## Calculated minimum direct gap, ionisation energy and electron affinity of films with (11-20) faces

For 8 films with (11-20) faces, the minimum direct gap, ionisation energy and electron affinity were calculated with HSE06, using VASP 6.6.1, and are collected in the table that follows. The crystal structures used here had previously been relaxed with PBEsol.

| crystal | crystal structure | film | minimum direct gap (eV) | ionisation energy (eV) | electron affinity (eV) |
|---|---|---|---|---|---|
| GeS(11-20) | R3m | 22.6 Å | 0.988 | 4.84 | 3.93 |
| AlGaInSb3(11-20) | P3m1 | 6.7 Å | 0.946 | 5.09 | 4.54 |
| Si3Sn(11-20) | P3m1 | 8.0 Å, H-capped | 2.555 | 5.14 | 2.93 |
| HgZnTe2(11-20) | R3m | 8.9 Å | 1.835 | 5.52 | 3.68 |
| Ag6TeO6(11-20) | R-3 | 10.3 Å | 1.552 | 5.72 | 4.34 |
| Al2AsP(11-20) | R3m | 5.9 Å | 0.938 | 5.91 | 4.97 |
| AlP(11-20) | wurtzite | 3.9 Å | 3.189 | 6.50 | 3.50 |
| LiTaO3(11-20) | R3c | 10.3 Å | 4.977 | 7.90 | 2.93 |

On the whole, crystals with a larger minimum direct gap have a smaller electron affinity. The tendency does not hold in every case. Compare Ag6TeO6(11-20) and GeS(11-20): the former has the larger minimum direct gap (1.552 eV against 0.988 eV), but its electron affinity is larger (4.34 eV against 3.93 eV).